### Crystals of three elements: density, minimum direct gap and volume per atom

We ran PBEsol calculations in VASP for 13 crystals of three elements and report their density, minimum direct gap and volume per atom in the following table.

```
crystal           density (g/cm³)  minimum direct gap (eV)  volume per atom (Å³)
GePbO2 (Cmc2_1)              8.13                      1.7                  15.9
Cd3HgTe4 (Cm)                6.34                      0.2                  34.3
LaGaO3 (I4/mcm)              7.32                      3.7                  11.6
YTaO4 (I-4m2)                6.33                      3.0                  14.6
Ga3PO7 (R3m)                 4.78                      3.4                  11.1
Al8As5P3 (Amm2)              3.23                      1.3                  22.0
LiVO3 (R-3)                  3.66                      2.6                   9.6
Ag3SBr (R32)                 6.62                      0.8                  21.9
RbPbBr3 (Pnma)               5.10                      2.8                  34.7
LuAlO3 (Imma)                8.36                      4.5                   9.9
Li2GeS3 (Cc)                 2.53                      2.5                  19.9
KNa2As (Heusler)             2.70                      0.5                  24.6
TaInO4 (P-4m2)               8.93                      3.1                  11.2
```

At the top of the range in volume per atom sits RbPbBr3 with 34.7 Å³, and at the bottom LiVO3 with 9.6 Å³. In most cases, the crystal with the larger minimum direct gap has the smaller volume per atom. Against the tendency, the volume per atom of LaGaO3 is larger than that of LiVO3 (11.6 Å³ against 9.6 Å³), even though LaGaO3 has the larger minimum direct gap (3.7 eV against 2.6 eV). Averaged over the 7 crystals that contain oxygen, the volume per atom is 12.0 Å³. For the rest it is 26.2 Å³.